## Mean nearest-neighbour distance, surface energy and minimum direct gap across films with (10-10) faces that contain arsenic

The table below lists mean nearest-neighbour distance, surface energy and minimum direct gap for 7 films with (10-10) faces that contain arsenic. These are calculated values, obtained with PBEsol using GPAW 26.7.0.

```json
[
  {"crystal": "AlGa3In2As6(10-10)", "crystal structure": "P31m", "film": "6.1 Å", "mean nearest-neighbour distance (Å)": 2.480, "surface energy (J/m²)": 0.59, "minimum direct gap (eV)": 1.217},
  {"crystal": "K2HgAs(10-10)", "crystal structure": "P6_3/mmc", "film": "9.0 Å", "mean nearest-neighbour distance (Å)": 3.090, "surface energy (J/m²)": 0.09, "minimum direct gap (eV)": 0.283},
  {"crystal": "Ga6SbAs5(10-10)", "crystal structure": "P31m", "film": "18.2 Å", "mean nearest-neighbour distance (Å)": 2.464, "surface energy (J/m²)": 0.59, "minimum direct gap (eV)": 0.702},
  {"crystal": "AlAs(10-10)", "crystal structure": "wurtzite", "film": "17.4 Å", "mean nearest-neighbour distance (Å)": 2.438, "surface energy (J/m²)": 0.71, "minimum direct gap (eV)": 1.589},
  {"crystal": "InAs(10-10)", "crystal structure": "wurtzite", "film": "7.4 Å", "mean nearest-neighbour distance (Å)": 2.593, "surface energy (J/m²)": 0.46, "minimum direct gap (eV)": 0.809},
  {"crystal": "GaAs(10-10)", "crystal structure": "wurtzite", "film": "6.9 Å", "mean nearest-neighbour distance (Å)": 2.421, "surface energy (J/m²)": 0.57, "minimum direct gap (eV)": 1.133},
  {"crystal": "KSnAs(10-10)", "crystal structure": "P6_3mc", "film": "3.6 Å", "mean nearest-neighbour distance (Å)": 2.782, "surface energy (J/m²)": 0.44, "minimum direct gap (eV)": 0.858}
]
```

If you compare minimum direct gaps and surface energies, the crystals with the larger minimum direct gaps mostly also have the higher surface energies. An example that does not fit is KSnAs(10-10) against Ga6SbAs5(10-10): 0.858 eV against 0.702 eV in minimum direct gap, but 0.44 J/m² against 0.59 J/m² in surface energy, so the surface energy of KSnAs(10-10) is lower. The minimum direct gap is largest for AlAs(10-10), with 1.589 eV, and smallest for K2HgAs(10-10), with 0.283 eV.